The table below lists density of states near the Fermi level and work function for 6 films with (11-20) faces that contain carbon. All values were calculated with r2SCAN+SOC in the unnamed code. The structures were not relaxed with the method used here. That step was done with PBE.

| crystal | crystal structure | film | DOS within 0.2 eV of the Fermi level (states/eV per atom) | work function (eV) |
|---|---|---|---|---|
| HfTiCN(11-20) | R3m | 9.5 Å | 0.381 | 3.24 |
| HfTaC2(11-20) | R-3m | 9.7 Å | 0.357 | 3.68 |
| TaMoCN(11-20) | P3m1 | 7.3 Å | 0.364 | 3.82 |
| Ti3WC4(11-20) | R-3m | 7.7 Å | 0.337 | 4.04 |
| Si4Ge2SnC3(11-20) | R3m | 5.3 Å | 0.198 | 4.62 |
| WSi3C4(11-20) | P3m1 | 4.7 Å | 0.205 | 4.81 |

Density of states near the Fermi level and work function mostly move in opposite directions. Where the density of states near the Fermi level is higher, the work function is usually smaller. TaMoCN(11-20) is one case that doesn't fit. Its density of states near the Fermi level of 0.364 states/eV per atom is higher than the 0.357 states/eV per atom of HfTaC2(11-20). Its work function of 3.82 eV is larger than the 3.68 eV of HfTaC2(11-20).